**Comparing minimum direct gaps in crystals of two elements**

Using GPAW with PBEsol+D3(BJ), the minimum direct gaps were calculated for 9 crystals of two elements. The table below shows what came out. Before these calculations, the crystal structures had been relaxed with PBE. The mean atomic mass is not a result of the calculations. It follows directly from the chemical formula.

| crystal | structure | mean atomic mass (u) | minimum direct gap (eV) |
|---|---|---|---|
| Te5Se | P2 | 119.50 | 0.209 |
| CdS | zinc blende | 72.23 | 0.914 |
| GaP | wurtzite | 50.35 | 1.267 |
| ZnS | P6_3mc | 48.72 | 1.909 |
| GaN | zinc blende | 41.87 | 1.577 |
| Ge3N4 | P6_3/m | 39.13 | 1.864 |
| GeO2 | rutile | 34.88 | 1.123 |
| SiC | P6_3mc | 20.05 | 3.317 |
| Si3N4 | P6_3/m | 20.04 | 4.245 |

The minimum direct gap spans a range from 0.209 eV for Te5Se up to 4.245 eV for Si3N4. These are the smallest and largest values in the table. In this table, a larger minimum direct gap mostly comes with a lower mean atomic mass. We should read this as a tendency, since not every pair of crystals follows it. We can see an exception when we compare ZnS with GeO2. ZnS has the larger minimum direct gap (1.909 eV against 1.123 eV), and yet its mean atomic mass of 48.72 u is higher than the 34.88 u of GeO2. If we pick out the 3 crystals that contain nitrogen, their mean minimum direct gap comes to 2.562 eV. The others have a mean minimum direct gap of 1.457 eV.